## Crystals that contain cadmium: minimum direct gaps

For 11 crystals that contain cadmium, the minimum direct gaps were calculated with LDA, using CP2K. The results are gathered in the table below. The crystal structures were relaxed beforehand with PBEsol, a different method from the one used for these values. The mean atomic mass follows from the formula alone, so it is not among the calculated results.

\begin{tabular}{lrrr}
\hline
crystal & structure & minimum direct gap (eV) & mean atomic mass (u) \\
\hline
CdSO4 & Pmn2\_1 & 3.31 & 34.74 \\
CdSO4 & Cmcm & 3.10 & 34.74 \\
ZrTiCd2O6 & R3 & 2.33 & 45.99 \\
Cd2SeSO8 & Amm2 & 2.25 & 38.65 \\
La2CdSnO6 & P2\_1/c & 1.14 & 60.49 \\
MgCdSe2 & P3m1 & 1.02 & 73.66 \\
NaLaCd4P4 & P2/m & 0.71 & 73.54 \\
MgCd4Te3Se2 & I-4m2 & 0.61 & 101.47 \\
Cd7Se2S5 & I-4m2 & 0.61 & 78.94 \\
ZnCd3Se4 & P3m1 & 0.42 & 89.81 \\
MgCd3O4 & Amm2 & 0.22 & 53.19 \\
\hline
\end{tabular}

Crystals with a larger minimum direct gap tend to have a lower mean atomic mass. MgCdSe2 and MgCd3O4 are one example that goes against this tendency. MgCdSe2 has the larger minimum direct gap (1.02 eV against 0.22 eV), but its mean atomic mass is higher: 73.66 u against 53.19 u.

The 4 crystals that contain sulfur have a mean minimum direct gap of 2.32 eV, while the others average 0.92 eV. The minimum direct gap ranges from 0.22 eV for MgCd3O4 to 3.31 eV for CdSO4 (Pmn2_1).